Crystals of space group I-4m2 that contain arsenic: density, band gap, formation energy and lattice parameter a

For a first look at crystals of space group I-4m2 that contain arsenic, the table shows the density, band gap, formation energy and lattice parameter a of 8 of them, as calculated with PBEsol in CP2K.

```json
[
  {"crystal": "Al2InAsP2", "density (g/cm³)": 3.642, "band gap (eV)": 1.5, "formation energy (eV/atom)": -0.402, "a (Å)": 4.0321},
  {"crystal": "AlGa2AsP2", "density (g/cm³)": 3.921, "band gap (eV)": 1.2, "formation energy (eV/atom)": -0.426, "a (Å)": 3.9329},
  {"crystal": "Al2GaSbAs2", "density (g/cm³)": 4.296, "band gap (eV)": 0.7, "formation energy (eV/atom)": -0.231, "a (Å)": 4.1638},
  {"crystal": "Ga2InAsP2", "density (g/cm³)": 4.698, "band gap (eV)": 0.5, "formation energy (eV/atom)": -0.291, "a (Å)": 4.0183},
  {"crystal": "Ga2InSb2As", "density (g/cm³)": 5.443, "band gap (eV)": 0.0, "formation energy (eV/atom)": -0.101, "a (Å)": 4.3440},
  {"crystal": "GaIn2SbAs2", "density (g/cm³)": 5.460, "band gap (eV)": 0.0, "formation energy (eV/atom)": -0.123, "a (Å)": 4.3435},
  {"crystal": "In3Sb2As", "density (g/cm³)": 5.514, "band gap (eV)": 0.0, "formation energy (eV/atom)": -0.091, "a (Å)": 4.5578},
  {"crystal": "In5AsP2N2", "density (g/cm³)": 5.615, "band gap (eV)": 0.0, "formation energy (eV/atom)": 0.019, "a (Å)": 3.9666}
]
```

Averaged over the 3 crystals that contain aluminium, the band gap is 1.1 eV. Over all the others, it is 0.1 eV. The band gap and the density tend to move in opposite directions: where the band gap is larger, the density is mostly lower.